**Table of volume per atom and density for crystals of two elements**

The following table contains the volume per atom and density of 9 crystals of two elements. None of the values are measured. They were obtained from calculations with PBEsol in SIESTA 5.4.2. While the other quantities were calculated, the mean atomic mass is obtained simply from the formula.

| crystal | structure | mean atomic mass (u) | volume per atom (Å³) | density (g/cm³) |
|---|---|---|---|---|
| LaRu2 | cubic Laves | 114 | 18.47 | 10.223 |
| AgSn | NiAs type | 113 | 22.97 | 8.191 |
| AlCo3 | Cu3Au type | 51 | 11.07 | 7.639 |
| AgS | I4_1/acd | 70 | 17.75 | 6.545 |
| Ge3C | P-3m1 | 57 | 17.85 | 5.348 |
| SiSn3 | P-4m2 | 96 | 31.18 | 5.116 |
| SiSn | Cm | 73 | 27.12 | 4.493 |
| Si3N4 | I-43d | 20 | 9.67 | 3.441 |
| Li9Al4 | C2/m | 13 | 16.41 | 1.326 |

A higher mean atomic mass usually goes together with a higher density in this table. Not every pair follows this rule. With 96 u against 51 u, SiSn3 has a higher mean atomic mass than AlCo3, but its density is lower: 5.116 g/cm³ compared with 7.639 g/cm³.

The lower density of SiSn3 compared with AlCo3 comes from the space its atoms occupy. The volume per atom is 31.18 Å³ for SiSn3 and 11.07 Å³ for AlCo3, which outweighs the heavier atoms of SiSn3. In this set, LaRu2 stands at the top in density, with 10.223 g/cm³, and Li9Al4 at the bottom, with 1.326 g/cm³.